## Computed elastic constant C11, longitudinal speed of sound and elastic constant C44 of crystals of space group R-3m

Using MACE 0.3.16 and MACE-MPA-0, the elastic constant C11, longitudinal speed of sound and elastic constant C44 were calculated for 11 crystals of space group R-3m. The results are tabulated below.

| crystal | C11 (GPa) | longitudinal speed of sound (km/s) | C44 (GPa) |
|---|---|---|---|
| Pb5Te4Se | 65.55 | 2.922 | 30.6 |
| Mo3Sb2 | 134.37 | 3.837 | 29.4 |
| Mn2CdFe4Sn | 208.80 | 4.493 | 35.8 |
| MgZr4O8 | 214.77 | 5.848 | 27.8 |
| LiTiO2 | 215.78 | 6.935 | 41.4 |
| LuSiO | 253.27 | 5.684 | 85.1 |
| Hf5P4C | 260.09 | 4.910 | 109.8 |
| VCdN2 | 262.21 | 5.698 | 24.9 |
| YSc2In2N5 | 335.64 | 6.739 | 82.3 |
| Hf3V2N5 | 398.96 | 5.955 | 118.1 |
| Sc4AlN5 | 423.93 | 9.855 | 141.1 |

The longitudinal speeds of sound and elastic constants C11 broadly follow each other: where the longitudinal speed of sound is higher, the elastic constant C11 is mostly higher too. MgZr4O8 and Hf5P4C run counter to this tendency. MgZr4O8 has the higher longitudinal speed of sound of the two, 5.848 km/s against 4.910 km/s, but a lower elastic constant C11, 214.77 GPa against 260.09 GPa. For MgZr4O8 the longitudinal speed of sound is 5.848 km/s and the elastic constant C11 214.77 GPa. For Hf3V2N5 the values are 5.955 km/s and 398.96 GPa, so only the elastic constant C11 differs appreciably. The longitudinal speeds of sound range from 2.922 km/s for Pb5Te4Se to 9.855 km/s for Sc4AlN5. For the 4 entries that contain nitrogen, the longitudinal speed of sound averages 7.062 km/s. The corresponding mean for the other entries is 4.947 km/s.